**A table of degree of spin polarisation near the Fermi level, density and lattice parameter a for crystals of space group Pmmm**

Using Quantum ESPRESSO with PBEsol, I calculated the degree of spin polarisation near the Fermi level, density and lattice parameter a of 9 crystals of space group Pmmm, and these are the values.

```
crystal      degree of spin polarisation (%)  density (g/cm³)   a (Å)
FeNi3                                  68.19             9.09  2.4556
Co2NiPt                                70.96            13.15  2.5795
CoNiPd2                                72.10            10.83  2.6490
Cr4CN3                                 35.63             6.53  2.8705
MnFe2CoNi4                             43.91             8.75  3.4393
FeNiPdRh                                8.48            10.58  3.5784
Mn2Ni3Pt3                              16.47            14.25  3.6559
NiPtRhRu                                7.96            14.44  3.7268
MnFe2Ni2Pt3                            38.23            14.03  3.7340
```

Crystals with a larger lattice parameter a mostly have a lower degree of spin polarisation near the Fermi level. Compared with FeNiPdRh, MnFe2Ni2Pt3 has a larger lattice parameter a (3.7340 Å against 3.5784 Å) and still a degree of spin polarisation near the Fermi level that is higher (38.23 % against 8.48 %).